Listed below are 12 crystals of space group I-4m2 together with their density, formation energy and mean nearest-neighbour distance, as calculated with PET-OMat-S using UPET 0.3.1.

| crystal | density (g/cm³) | formation energy (eV/atom) | mean nearest-neighbour distance (Å) |
|---|---|---|---|
| Sc2GeTe2Se2 | 5.08 | -0.978 | 2.8042 |
| ScGaGeSe4 | 5.13 | -0.692 | 2.6708 |
| Zn5TeSe4 | 5.16 | -0.652 | 2.5124 |
| Al2Ga3P5 | 3.33 | -0.504 | 2.3836 |
| BaFeAgAs2 | 6.44 | -0.372 | 2.7631 |
| GaInGeSe4 | 5.61 | -0.277 | 2.6106 |
| Er2H2C | 5.52 | -0.228 | 2.1873 |
| GeBiSbSe4 | 6.22 | -0.183 | 2.8567 |
| GaIn2N3 | 6.49 | -0.105 | 2.0887 |
| ErCoAgB2 | 9.39 | -0.094 | 2.1768 |
| GeBi2Te4 | 6.94 | -0.053 | 3.0533 |
| InSb | 6.95 | -0.014 | 3.0702 |

A crystal with a higher formation energy usually also has a higher density, with some exceptions. Al2Ga3P5 and ScGaGeSe4 run against this tendency. Al2Ga3P5 has the higher formation energy of the two (-0.504 eV/atom and -0.692 eV/atom), while its density is lower (3.33 g/cm³ and 5.13 g/cm³). Among these crystals, InSb has the highest formation energy, at -0.014 eV/atom, and Sc2GeTe2Se2 the lowest, at -0.978 eV/atom.